## Debye temperature, volume per atom, elastic constant C33 and bulk modulus of crystals of space group I-4

Each row holds one of 9 crystals of space group I-4, together with its Debye temperature, volume per atom, elastic constant C33 and bulk modulus. The values come from PET-OMAD-S calculations run in UPET.

| crystal | elastic Debye temperature (K) | volume per atom (Å³) | C33 (GPa) | bulk modulus (GPa) |
|---|---|---|---|---|
| HfSnSe4 | 120.83 | 30.53 | 24.9 | 13 |
| TiZnCdSe4 | 179.72 | 25.29 | 38.2 | 30 |
| HgAl2Se4 | 215.39 | 25.29 | 52.9 | 36 |
| In2CdS4 | 219.44 | 25.29 | 45.0 | 30 |
| Al2CdSe4 | 236.68 | 25.30 | 52.1 | 36 |
| BaWMoPbO8 | 239.85 | 15.63 | 83.7 | 65 |
| LiGaSnS4 | 241.49 | 22.68 | 46.6 | 25 |
| ZnGa2S4 | 339.63 | 20.41 | 78.2 | 46 |
| VBi2PO8 | 358.00 | 12.16 | 179.5 | 137 |

Sorting by volume per atom brings out a trend: the Debye temperature is mostly lower where the volume per atom is larger, even if not in every case. Against this tendency, Al2CdSe4 has a larger volume per atom than TiZnCdSe4 (25.30 Å³ against 25.29 Å³) but a higher Debye temperature (236.68 K against 179.72 K). Averaged over the 4 crystals that contain selenium, the volume per atom is 26.60 Å³, against 19.23 Å³ for the rest. At the top end of the volume per atom range stands HfSnSe4 with 30.53 Å³. The bottom end is VBi2PO8 with 12.16 Å³.